For this table we calculated the net spin moment per atom and density of states near the Fermi level of 8 crystals of three elements, using PW91 as implemented in SIESTA. Structure relaxation was done in an earlier step, using PBEsol. The mean atomic mass column needs no calculation of its own, since the formula fixes it.

```
crystal,net moment per atom (μB),mean atomic mass (u),DOS within 0.2 eV of the Fermi level (states/eV per atom)
NaMnH4 (Cmmm),0.48,13.7,0.198
VMnC2 (Amm2),0.17,32.5,0.649
NaMnCl4 (Cmmm),0.67,36.6,0.243
LaFeO3 (cubic perovskite),0.59,48.6,0.443
FeHSe2 (Pnnm),0.23,53.7,0.379
YScFe4 (F-43m),0.98,59.5,0.852
Mn2Ni5Pt (Cmmm),1.19,74.8,0.898
CoPdPt (P3m1),0.85,120.1,1.038
```

At the upper end of the net spin moment per atom range is Mn2Ni5Pt, with 1.19 μB. At the lower end is VMnC2, with 0.17 μB. As a rule of thumb for this set, the higher the mean atomic mass, the larger the net spin moment per atom, with some exceptions. One exception is FeHSe2. Its mean atomic mass is higher than that of NaMnCl4 (53.7 u against 36.6 u), yet its net spin moment per atom is smaller (0.23 μB against 0.67 μB).